**Minimum direct gaps for crystals of three elements**

The following minimum direct gaps of 7 crystals of three elements come from calculations I ran in Quantum ESPRESSO with vdW-DF3-opt2. The crystal structures were relaxed beforehand with HSE06. The mean atomic mass needs no calculation. I derived it from the formula of each crystal.

| crystal | structure | mean atomic mass (u) | minimum direct gap (eV) |
|---|---|---|---|
| Y3NbO7 | Cmcm | 42.87 | 3.152 |
| Ba2SrS3 | Immm | 76.41 | 2.267 |
| Mg2SbN3 | Cmc2_1 | 35.40 | 1.565 |
| CuScO2 | R-3m | 35.12 | 2.261 |
| Ge2TeSe | R3m | 87.96 | 0.659 |
| Ta2ZnO6 | P4_2/mnm | 58.14 | 2.902 |
| Ta3NbO10 | Cm | 56.84 | 1.990 |

The mean atomic mass and the minimum direct gap do not follow each other in any clear way here. The minimum direct gap is largest for Y3NbO7 and smallest for Ge2TeSe. Among the 4 entries that contain oxygen, the minimum direct gap averages 2.576 eV. The remaining crystals average 1.497 eV.